Data on point defects in crystals that contain aluminium: density of states near the Fermi level and maximum atomic spin moment

Calculated with WC in GPAW 26.7.0, the density of states near the Fermi level and maximum atomic spin moment of 6 point defects in crystals that contain aluminium are set out below. Before these calculations, the crystal structures were relaxed with PBEsol.

| crystal | crystal structure | defect | DOS within 0.4 eV of the Fermi level (states/eV per atom) | max. spin moment of an atom (μB) |
|---|---|---|---|---|
| TiAlCoPt | Pmmm | 25% Ni | 0.86 | 0.65 |
| Al2Cu | antifluorite | Mn-doped, cell of 24 atoms | 0.37 | 1.66 |
| AlFeCo2 | Heusler | Ga-doped, cell of 32 atoms | 0.45 | 2.64 |
| Al7Co | P-6m2 | Cu-doped, cell of 32 atoms | 0.45 | 0.00 |
| Al3NiPtRh | P4mm | 16.7% Fe | 0.54 | 2.82 |
| MnAlGe | P4/nmm | 25% Sn | 0.53 | 1.67 |

There is no evident connection here between maximum atomic spin moment and density of states near the Fermi level. At 0.86 states/eV per atom, the density of states near the Fermi level of TiAlCoPt with 25% Ni is the highest in the table. The density of states near the Fermi level of Mn-doped Al2Cu, at 0.37 states/eV per atom, is the lowest.